The table below lists the density of states near the Fermi level, surface energy and work function of 9 films with (100) faces, which I calculated with PBEsol in VASP.

```
crystal        crystal structure    film  DOS within 0.2 eV of the Fermi level (states/eV per atom)  surface energy (J/m²)  work function (eV)
Cu3Si(100)                I4/mmm   7.2 Å                                                       0.26                    1.6                 4.7
NbO2(100)                   C2/m  18.4 Å                                                       0.34                    1.4                 2.8
Cu5Ir(100)                  C2/m  18.8 Å                                                       0.55                    1.7                 5.1
NaAlSi(100)               P4/nmm  16.4 Å                                                       0.10                    0.7                 3.4
TaAlGa2(100)               I-4m2   3.8 Å                                                       0.64                    2.0                 4.1
Zr4CuAg(100)                C2/m  17.1 Å                                                       1.07                    2.3                 3.9
FeNi(100)                     C2   4.0 Å                                                       1.02                    2.3                 5.0
WAs2(100)                   C2/m   7.9 Å                                                       0.64                    1.4                 4.7
SrRu2As2(100)             I4/mmm   8.3 Å                                                       0.83                    1.6                 4.1
```

Where the surface energy is higher, the density of states near the Fermi level is mostly higher as well. Not every pair fits. For Cu3Si(100) and WAs2(100) the surface energy is 1.6 J/m² and 1.4 J/m², the density of states near the Fermi level 0.26 states/eV per atom and 0.64 states/eV per atom, so Cu3Si(100) has the lower density of states near the Fermi level in spite of its higher surface energy.